### Computed maximum atomic spin moments of crystals of four elements

The table lists the maximum atomic spin moments of 9 crystals of four elements, which we calculate with RPBE in VASP 6.6.1. We first relax all structures with PBEsol and then run the calculations on them. Unlike the other columns, the mean atomic mass results from the formula alone.

| crystal | structure | mean atomic mass (u) | max. spin moment of an atom (μB) |
|---|---|---|---|
| NaMnPO4 | Pnma | 25 | 4.522 |
| TiNi4SiO8 | F-43m | 31 | 1.522 |
| CrSbAsO6 | P312 | 38 | 2.642 |
| MnAlIn2O6 | P-6m2 | 41 | 3.385 |
| FeCo2NiB2 | Cm | 42 | 1.985 |
| SrRu2PbO6 | I-42m | 59 | 1.177 |
| AlIn3Co2Ni2 | I4mm | 76 | 0.715 |
| TaNbCo8Mo2 | P3m1 | 78 | 0.736 |
| LaCeCu2Sn2 | P-6m2 | 107 | 0.703 |

In most cases a larger maximum atomic spin moment comes with a lower mean atomic mass. A case that does not fit is the comparison of MnAlIn2O6 (maximum atomic spin moment 3.385 μB, mean atomic mass 41 u) with TiNi4SiO8 (maximum atomic spin moment 1.522 μB, mean atomic mass 31 u), where the larger maximum atomic spin moment is accompanied by a higher mean atomic mass. Averaging over the 5 crystals that contain oxygen, we obtain a maximum atomic spin moment of 2.650 μB. The remaining crystals average 1.035 μB. The largest value of the maximum atomic spin moment belongs to NaMnPO4 (4.522 μB) and the smallest to LaCeCu2Sn2 (0.703 μB).